We calculated the net spin moments per atom of 16 crystals that contain iron using HSE06 as implemented in VASP, and the results are collected in the following table. Prior to these calculations, all structures were relaxed with r2SCAN. Unlike the other columns, the mean atomic mass was obtained from the formula rather than from the calculations.

```
crystal     structure  mean atomic mass (u)  net moment per atom (μB)
Tl3Fe        P4_2/mnm                167.25                      0.74
CsFeBr4        P4/mmm                 84.73                      0.00
KFeSe2           C2/c                 63.22                      0.00
CaFeSbF        P4/nmm                 59.17                      0.73
AlGaFe2Co4     P4/mmm                 55.52                      1.32
Sr2TaFeO6      P4/mmm                 50.80                      0.50
TaFeO4           Cmmm                 50.13                      0.83
LaFeO3            R3m                 48.55                      0.00
La2AlFeO6       Fm-3m                 45.66                      0.30
TaVFe2O8         Amm2                 39.30                      0.83
Fe3TeO6            R3                 39.11                      0.40
K3NaFeCl6        R-3m                 37.17                      0.36
NbFeO4           P2/c                 35.46                      0.83
Mn2FeNiO6          R3                 32.04                      1.20
VFeO4            Cmcm                 28.46                      0.83
MnFeH2O4       Pmc2_1                 22.10                      0.12
```

The net spin moment per atom does not follow the mean atomic mass in any evident way across this set.